For 10 crystals that contain selenium, the Young's modulus and density given below were calculated with Stillinger-Weber using LAMMPS 22 Jul 2025. The mean atomic mass needs no calculation beyond the formula itself.

```
crystal        structure  mean atomic mass (u)  Young's modulus (GPa)  density (g/cm³)
Zn4Cd8Te4SeS7         P1                 82.27                  79.80              5.2
ZnCd3Se4              Pc                 89.81                  79.47              5.7
Cd2HgTe2Se         I-4m2                126.60                  53.46              6.6
Cd7Se2S5             R3m                 78.94                  94.16              5.1
Zn2Cd2TeSe2S          P3                 84.15                  82.04              5.4
ZnCd3Se3S           Amm2                 83.95                  84.72              5.4
Zn2CdSe2S             P1                 72.20                  86.26              5.1
Hg3SeS2             Imm2                124.14                  59.60              7.9
Hg7Se3S4             R3m                126.38                  58.10              8.0
Zn6Cd6Te2SeS9       P31m                 70.39                  95.43              4.9
```

The mean atomic mass and the Young's modulus tend to move in opposite directions: a higher mean atomic mass usually means a lower Young's modulus. For Cd7Se2S5 and Zn2CdSe2S, the mean atomic mass is 78.94 u and 72.20 u, and the Young's modulus is 94.16 GPa and 86.26 GPa. Here the crystal with the higher mean atomic mass has the higher Young's modulus, against the tendency.